For this sheet I ran PBEsol calculations in VASP on 12 crystals of space group R3m. The table gives the resulting elastic constant C33, bulk modulus and effective hole mass.

| crystal | C33 (GPa) | bulk modulus (GPa) | hole mass (mₑ) |
|---|---|---|---|
| CsGeCl3 | 22 | 13.41 | 0.1 |
| NaCNO | 94 | 27.06 | 2.4 |
| Li2Ag2BrCl3 | 60 | 40.21 | 0.9 |
| CuSeCN | 188 | 47.71 | 0.5 |
| CdPb3Te2Se2 | 71 | 52.21 | 0.3 |
| MgCd3Se3S | 84 | 53.16 | 0.3 |
| Al4SbAs3 | 130 | 66.11 | 0.2 |
| ZnInPS | 128 | 68.29 | 0.2 |
| Ga5As4P | 150 | 72.34 | 0.1 |
| Al2Ga2InP5 | 163 | 81.13 | 0.3 |
| GaBP2 | 282 | 111.42 | 0.3 |
| Ti2Pt2SiGe | 295 | 174.15 | 0.7 |

In most cases, the crystal with the higher bulk modulus also has the higher elastic constant C33. I note an exception in ZnInPS and CuSeCN: ZnInPS has the higher bulk modulus (68.29 GPa, against 47.71 GPa for CuSeCN), while its elastic constant C33 of 128 GPa is lower than the 188 GPa of CuSeCN. I find the highest bulk modulus for Ti2Pt2SiGe (174.15 GPa) and the lowest for CsGeCl3 (13.41 GPa).